### Crystals of three elements compared by densities of states near the Fermi level

Calculated values of densities of states near the Fermi level are tabulated for 15 crystals of three elements. The method is rVV10 and the program VASP 6.6.1. Unlike the other columns, the mean atomic mass comes directly from the formula.

```json
[
  {"crystal": "B3SbN4", "structure": "Imm2", "mean atomic mass (u)": 26.3, "DOS within 0.2 eV of the Fermi level (states/eV per atom)": 0.2},
  {"crystal": "Si2GeC", "structure": "Cm", "mean atomic mass (u)": 35.2, "DOS within 0.2 eV of the Fermi level (states/eV per atom)": 0.4},
  {"crystal": "LuMg6Sc", "structure": "P-6m2", "mean atomic mass (u)": 45.7, "DOS within 0.2 eV of the Fermi level (states/eV per atom)": 0.9},
  {"crystal": "MgSnS2", "structure": "P4/mmm", "mean atomic mass (u)": 51.8, "DOS within 0.2 eV of the Fermi level (states/eV per atom)": 0.1},
  {"crystal": "SiSn4C3", "structure": "Pmm2", "mean atomic mass (u)": 67.4, "DOS within 0.2 eV of the Fermi level (states/eV per atom)": 0.4},
  {"crystal": "Si4GeSn3", "structure": "P2", "mean atomic mass (u)": 67.6, "DOS within 0.2 eV of the Fermi level (states/eV per atom)": 0.0},
  {"crystal": "ScAuO2", "structure": "P4/mmm", "mean atomic mass (u)": 68.5, "DOS within 0.2 eV of the Fermi level (states/eV per atom)": 0.6},
  {"crystal": "Ru2Br3Cl3", "structure": "Amm2", "mean atomic mass (u)": 68.5, "DOS within 0.2 eV of the Fermi level (states/eV per atom)": 0.7},
  {"crystal": "GeSn4C3", "structure": "P3m1", "mean atomic mass (u)": 72.9, "DOS within 0.2 eV of the Fermi level (states/eV per atom)": 0.2},
  {"crystal": "Cd2SeS", "structure": "Amm2", "mean atomic mass (u)": 84.0, "DOS within 0.2 eV of the Fermi level (states/eV per atom)": 0.1},
  {"crystal": "Ga2TeSe2", "structure": "R-3m", "mean atomic mass (u)": 85.0, "DOS within 0.2 eV of the Fermi level (states/eV per atom)": 0.3},
  {"crystal": "TaSiGe2", "structure": "P-4m2", "mean atomic mass (u)": 88.6, "DOS within 0.2 eV of the Fermi level (states/eV per atom)": 0.8},
  {"crystal": "GePb2C2", "structure": "R3m", "mean atomic mass (u)": 102.2, "DOS within 0.2 eV of the Fermi level (states/eV per atom)": 0.4},
  {"crystal": "Ga2Ge2Te5", "structure": "P-3m1", "mean atomic mass (u)": 102.5, "DOS within 0.2 eV of the Fermi level (states/eV per atom)": 0.4},
  {"crystal": "PtSnTe4", "structure": "P-3m1", "mean atomic mass (u)": 137.4, "DOS within 0.2 eV of the Fermi level (states/eV per atom)": 0.5}
]
```

The density of states near the Fermi level ranges from 0.0 states/eV per atom for Si4GeSn3 to 0.9 states/eV per atom for LuMg6Sc. In this table the mean atomic mass and the density of states near the Fermi level show no clear relation. With almost equal mean atomic masses, 67.6 u for Si4GeSn3 and 68.5 u for Ru2Br3Cl3, the two still differ clearly in density of states near the Fermi level (0.0 states/eV per atom, 0.7 states/eV per atom). For the 5 crystals that contain tin, the mean density of states near the Fermi level is 0.2 states/eV per atom. The remaining crystals give 0.5 states/eV per atom.